## Calculated minimum direct gaps of crystals of four elements

For 12 crystals of four elements, the table reports minimum direct gaps as obtained from calculations with SCAN. These calculations were carried out in GPAW 26.7.0. The crystal structures were relaxed beforehand with r2SCAN. The mean atomic mass is not a calculated result. It follows directly from the chemical formula.

```
crystal     structure  minimum direct gap (eV)  mean atomic mass (u)
LaAl2BiO6       P-3m1                    2.813                    50
ZnAlNO         Pmc2_1                    2.868                    31
ZnInNO         Pmc2_1                    0.424                    53
Ti2SiSnO8        Imm2                    2.072                    31
AlAgSeS            Cc                    2.038                    61
ZrSnPb2O6        Amm2                    2.899                    72
La2YTaO7         Cmmm                    3.839                    60
ZrGe2S2O4          P1                    2.955                    41
Zr2SiSnO8        Imm2                    3.076                    38
Hf2SiSnO8        Imm2                    3.227                    53
Ba2SrHf3O9     P4/mmm                    4.383                    69
ZrSi2Ge2C        Imm2                    0.447                    51
```

Within this table, the minimum direct gap and the mean atomic mass show no evident correlation. LaAl2BiO6 and ZnAlNO have nearly the same minimum direct gap, 2.813 eV and 2.868 eV. Their mean atomic masses differ clearly, at 50 u and 31 u. At 4.383 eV, the minimum direct gap of Ba2SrHf3O9 is the largest in the set. At 0.424 eV, that of ZnInNO is the smallest.